### Table of mean nearest-neighbour distance, elastic constant C11 and band gap for crystals that contain tin

For each of 15 crystals that contain tin the table gives mean nearest-neighbour distance, elastic constant C11 and band gap from PBE calculations run in the unnamed plane-wave code.

```
crystal             mean nearest-neighbour distance (Å)  C11 (GPa)  band gap (eV)
KTlSnF6 (P3m1)                                     2.21         40          4.673
CdSnPb4Te6 (P-3m1)                                 3.21         60          0.545
SiSn7 (P3m1)                                       2.78         69          0.000
RbKSn2O3 (R-3m)                                    2.36         72          1.281
ZnSnSeS (P3m1)                                     2.52         76          1.168
Ge3Sn3P8 (R3)                                      2.42         78          0.158
CdSnP2 (I-42d)                                     2.56         83          0.250
NiCuAgSn (F-43m)                                   2.72        124          0.000
Hf3Sn3N8 (P-6)                                     2.05        134          1.057
Sn3N4 (P31c)                                       2.05        171          0.147
Ti2SnPb3O9 (P4mm)                                  2.03        174          1.169
Ni6Sn2C (P-62m)                                    2.28        179          0.000
GeSnO3 (R32)                                       2.04        206          0.660
MgCdSn2O6 (R3)                                     2.09        256          1.636
ZnCdGeSnO6 (R3)                                    1.95        256          1.521
```

Mean elastic constant C11: 193 GPa for the 5 crystals that contain oxygen, 101 GPa for the remaining ones. On the whole, the mean nearest-neighbour distance is smaller for crystals whose elastic constant C11 is higher. An exception: NiCuAgSn has a higher elastic constant C11 than KTlSnF6 (124 GPa against 40 GPa), yet its mean nearest-neighbour distance is larger (2.72 Å against 2.21 Å).